**The formation energy and elastic constant C44 of crystals that contain nitrogen from calculation**

For 16 crystals that contain nitrogen, the table gives the formation energy and elastic constant C44 as calculated with PET-OMat-S in UPET.

```
crystal	structure	formation energy (eV/atom)	C44 (GPa)
ZrTiNbN3	I4mm	-1.48	68.35
Hf6TaC4N3	R3m	-1.25	179.63
MgTiN2	P3m1	-1.23	6.22
Zr2VCN2	P-3m1	-1.20	166.20
Zr3CN	R-3	-1.09	97.03
ZrNb2CN2	P3m1	-1.03	172.99
Al4GaB7N12	P3m1	-0.91	143.49
HfTiSnN3	I4mm	-0.83	67.05
ScAlGa3InN6	R3	-0.73	75.83
TiCrWN3	P3m1	-0.71	103.78
NbCrN2	P3m1	-0.62	31.84
TaMo3N4	P-3m1	-0.60	220.28
GaN	zinc blende	-0.52	146.19
ZrMo5N6	P-3m1	-0.42	151.55
HfGe5N8	I-4	-0.24	94.76
GaIn4N5	R3m	-0.03	51.53
```

Of all entries, TaMo3N4 has the highest elastic constant C44 and MgTiN2 the lowest elastic constant C44, with 220.28 GPa and 6.22 GPa. For these crystals, elastic constant C44 and formation energy are not clearly related. For ZrTiNbN3 and HfTiSnN3, the elastic constant C44 is almost the same (68.35 GPa, 67.05 GPa), while the formation energy differs clearly (-1.48 eV/atom, -0.83 eV/atom).